**Crystals of space group P-43m: density, shear modulus and Poisson's ratio**

The table below lists the density, shear modulus and Poisson's ratio of 12 crystals of space group P-43m, all calculated with PBEsol in VASP 6.6.1.

```
crystal,density (g/cm³),shear modulus (GPa),Poisson's ratio
Li3CrS4,1.67,5,0.3180
CuAg3Br4,5.45,5,0.4363
Cu4ICl3,4.97,13,0.3969
Cu3AgI4,5.99,13,0.3703
Cu4IBr3,5.62,14,0.3794
Cu4I3Cl,5.73,15,0.3613
MgCd3S4,4.20,18,0.3683
Zn3CuS4,4.32,25,0.3605
Sc3AlN4,3.41,49,0.3596
Li4Al4Si3Ge,2.35,53,0.1772
Ti4NiPt3Ge4,9.37,70,0.3142
B4As3P,4.74,135,0.1491
```

- Take Li3CrS4 and Ti4NiPt3Ge4: their Poisson's ratios (0.3180 and 0.3142) are close, while their shear moduli (5 GPa and 70 GPa) are clearly apart.
- In most of the table, the shear modulus falls as the Poisson's ratio rises, so that a higher Poisson's ratio tends to come with a lower shear modulus.
- MgCd3S4 and Li3CrS4 go against this. Although MgCd3S4 has the higher Poisson's ratio of the two (0.3683 and 0.3180), its shear modulus of 18 GPa is higher than the 5 GPa of Li3CrS4.